# Crystals that contain sulfur: density, mean nearest-neighbour distance and band gap

Below are the density, mean nearest-neighbour distance and band gap of 14 crystals that contain sulfur. They were calculated, not measured. The method was BEEF-vdW, and the program was VASP. Unlike the other columns, the mean atomic mass is fixed by the formula.

\begin{tabular}{lrrrrr}
\hline
crystal & structure & density (g/cm³) & mean nearest-neighbour distance (Å) & band gap (eV) & mean atomic mass (u) \\
\hline
VGeS4 & I4\_1md & 3.5 & 2.3013 & 0.0 & 42 \\
Cu3AsS4 & P-43m & 4.2 & 2.3171 & 0.0 & 49 \\
Zn6SeS5 & C2/m & 5.0 & 2.5271 & 0.0 & 53 \\
CdAu2GeS4 & Amm2 & 6.0 & 2.3662 & 0.0 & 88 \\
ZnS & rock salt & 4.8 & 2.5694 & 0.0 & 49 \\
InTlAg2S4 & I-4 & 5.2 & 2.5523 & 0.0 & 83 \\
PbSeS & Ima2 & 6.6 & 2.5445 & 0.2 & 106 \\
CuBiS2 & I-42d & 5.5 & 2.4636 & 0.4 & 84 \\
GaCuS2 & I-42d & 4.2 & 2.3294 & 0.7 & 49 \\
ZnCd5S6 & P3m1 & 4.4 & 2.5286 & 1.1 & 68 \\
AgHgSCl & Pmma & 5.6 & 2.5477 & 1.4 & 94 \\
Y2Si2S7 & C2/m & 2.8 & 2.2329 & 1.5 & 42 \\
BaSrCu2S2F2 & P4mm & 5.0 & 2.4964 & 1.7 & 57 \\
ZnS & P4\_2/mnm & 3.8 & 2.3396 & 2.2 & 49 \\
\hline
\end{tabular}

The density ranges from 2.8 g/cm³ for Y2Si2S7 to 6.6 g/cm³ for PbSeS. In most pairs of crystals, the one with the higher density also has the higher mean atomic mass. Zn6SeS5 does not fit this pattern when set beside ZnCd5S6. Its density is higher, 5.0 g/cm³ against 4.4 g/cm³. Its mean atomic mass is lower, 53 u against 68 u. Comparison: ZnCd5S6 against Zn6SeS5. The mean atomic mass is larger for ZnCd5S6. Its volume per atom is also larger, 25.573 Å³ against 17.480 Å³. Density equals mean atomic mass divided by volume per atom. The volume difference is the reason ZnCd5S6 is less dense.